### The volume per atom and density of crystals that contain bismuth, as calculated

Below, the volume per atom and density are listed for 8 crystals that contain bismuth. These values were obtained from calculations with revPBE in VASP 6.6.1. Some of the crystals here exist only on paper, and calculations of this kind cannot show whether all of them can be made.

```
crystal	structure	volume per atom (Å³)	density (g/cm³)
CoBiO3	P4mm	12.145	8.6
ScBiN2	C2/m	14.598	8.0
KHf2BiO6	Amm2	14.683	7.9
RhBi2	P2_1/c	25.730	11.2
Sr2SnBiP2	P4mm	30.861	5.1
SnPbBiSb	R3m	35.841	7.6
SnPbBiP	R3m	36.280	6.5
SnPbBiAs	R3m	37.708	6.7
```

A tendency can be seen for the volume per atom to be smaller where the density is higher. An exception is seen with RhBi2 and ScBiN2: RhBi2 has the higher density (11.2 g/cm³ against 8.0 g/cm³), yet its volume per atom (25.730 Å³) is larger than that of ScBiN2 (14.598 Å³). The atoms of RhBi2 are heavier on average than those of ScBiN2 (174 u against 70 u). As density is the mean atomic mass over the volume per atom, this is why RhBi2 is the denser crystal even though its atoms take up more room. A mean density of 6.5 g/cm³ is found for the 4 crystals that contain tin, compared with 8.9 g/cm³ for the rest.